### A table of outward shift of the neighbours, maximum shift of a host atom and density of states near the Fermi level for point defects in crystals that contain aluminium

We start with 16 point defects in crystals that contain aluminium. Their outward shift of the neighbours, maximum shift of a host atom and density of states near the Fermi level were calculated with PBEsol in VASP 6.6.1, and the table shows the results.

```
crystal   crystal structure                                                                  defect  mean outward shift of neighbours (Å)  max. shift of a host atom (Å)  DOS within 0.4 eV of the Fermi level (states/eV per atom)
Al3Ni2Cu               Cmmm                                     Cu-on-Ni antisite, cell of 24 atoms                                  0.03                            0.0                                                       0.27
Li2AlAg               F-43m                    Li vacancy (next to 4 Ag and 4 Li), cell of 31 atoms                                 −0.12                            0.2                                                       0.34
Al2Ru                P4/mmm                                            Al vacancy, cell of 23 atoms                                 −0.05                            0.1                                                       0.44
SrAl4                I4/mmm                              Al vacancy (4-fold site), cell of 44 atoms                                 −0.35                            0.4                                                       0.32
Al2RhRu              P4/mmm                                     Rh-on-Ru antisite, cell of 32 atoms                                  0.01                            0.0                                                       0.36
Al6Pt3Ir               P3m1                              Pt vacancy (site 2 of 3), cell of 29 atoms                                  0.01                            0.1                                                       0.27
Al2CoIr              P4/mmm                                     Ir-on-Co antisite, cell of 32 atoms                                  0.05                            0.0                                                       0.30
AlCoCu                 P3m1                                            Cu vacancy, cell of 26 atoms                                 −0.02                            0.1                                                       0.85
Al4CuRu              P4/mmm  Cu vacancy, +0.75% biaxial strain in the (001) plane, cell of 23 atoms                                  0.01                            0.0                                                       0.48
TiNbAlC               P-3m1                                            Nb vacancy, cell of 31 atoms                                  0.01                            0.1                                                       0.43
TiAlCu6                Pmm2                                     Cu-on-Al antisite, cell of 32 atoms                                 −0.01                            0.0                                                       0.48
Al5Ag3                 Amm2                              Al vacancy (site 1 of 4), cell of 31 atoms                                 −0.04                            0.1                                                       0.33
Ti2AlC             P6_3/mmc                                            Ti vacancy, cell of 31 atoms                                  0.07                            0.1                                                       0.54
NaAlSi               P4/nmm                                            Al vacancy, cell of 23 atoms                                 −0.01                            0.1                                                       0.25
LaAlGe                P-6m2                                            La vacancy, cell of 23 atoms                                 −0.14                            0.5                                                       0.42
NbAlCuRu               Pmmm                                            Ru vacancy, cell of 31 atoms                                 −0.08                            0.1                                                       0.60
```

A larger outward shift of the neighbours and a smaller maximum shift of a host atom tend to go together in these crystals, even if not every crystal fits the pattern. Look at the Ti vacancy in Ti2AlC and the Cu-on-Al antisite in TiAlCu6 to see that the rule is not strict: the Ti vacancy in Ti2AlC has a larger outward shift of the neighbours (0.07 Å against −0.01 Å), but a larger maximum shift of a host atom (0.1 Å against 0.0 Å). The outward shift of the neighbours is largest for the Ti vacancy in Ti2AlC (0.07 Å) and smallest for the Al vacancy in SrAl4 (−0.35 Å).